Table: density of states near the Fermi level and maximum atomic spin moment of crystals that contain tellurium

The table lists the density of states near the Fermi level and maximum atomic spin moment of 10 crystals that contain tellurium, calculated with LDA in GPAW. All structures had previously been relaxed with rev-vdW-DF2.

```
crystal            DOS within 0.2 eV of the Fermi level (states/eV per atom)  max. spin moment of an atom (μB)
Re2Te3Se (P3m1)                                                        1.044                              0.00
CeTe3 (Cmcm)                                                           2.745                              0.67
TaCrTe4 (P2/m)                                                         0.456                              2.43
VCrTe4 (P2/m)                                                          0.783                              2.47
MnBiTe3 (C2/m)                                                         0.356                              2.75
NbVTe2Se2 (P-6m2)                                                      0.888                              0.62
Mo2GePbTe6 (R3)                                                        0.584                              1.64
Mn2Ge2TeSe3 (Pm)                                                       0.346                              4.11
FeTe (P4/nmm)                                                          0.892                              1.87
CrTe2 (P-3m1)                                                          0.534                              2.45
```

The maximum atomic spin moment mostly decreases as the density of states near the Fermi level increases, with some exceptions. The tendency does not hold for VCrTe4 and TaCrTe4. Although VCrTe4 has a higher density of states near the Fermi level (0.783 states/eV per atom against 0.456 states/eV per atom), its maximum atomic spin moment is larger (2.47 μB against 2.43 μB). The density of states near the Fermi level ranges from 0.346 states/eV per atom for Mn2Ge2TeSe3 to 2.745 states/eV per atom for CeTe3.